Here are 10 crystals of space group Cm that contain oxygen with their formation energy, mean nearest-neighbour distance, band gap and maximum atomic spin moment, calculated with r2SCAN using VASP.

| crystal | formation energy (eV/atom) | mean nearest-neighbour distance (Å) | band gap (eV) | max. spin moment of an atom (μB) |
|---|---|---|---|---|
| Lu2TiNbO7 | −3.4254 | 1.95 | 0.36 | 0.5 |
| Ti3VO8 | −3.1882 | 1.84 | 0.82 | 1.0 |
| FeRuBi2O6 | −1.2247 | 2.02 | 0.00 | 4.0 |
| Ti2TaVO8 | −3.1465 | 1.88 | 0.65 | 1.8 |
| MnH4BrClO2 | −1.2132 | 1.40 | 3.03 | 4.5 |
| CaMgMn3O8 | −2.4474 | 1.92 | 1.92 | 2.9 |
| ZrTi2VO8 | −3.2527 | 1.86 | 0.89 | 1.0 |
| HfTi2VO8 | −3.2936 | 1.86 | 0.91 | 1.0 |
| FeRuSb2O6 | −1.2443 | 1.99 | 0.00 | 4.1 |
| Ti2NbVO8 | −3.1017 | 1.87 | 0.53 | 1.7 |

Crystals with a larger band gap mostly have a smaller mean nearest-neighbour distance, though not in every case. CaMgMn3O8 doesn't follow this. Its band gap is larger than that of Ti3VO8 (1.92 eV against 0.82 eV), yet its mean nearest-neighbour distance, 1.92 Å, is larger than the 1.84 Å of Ti3VO8.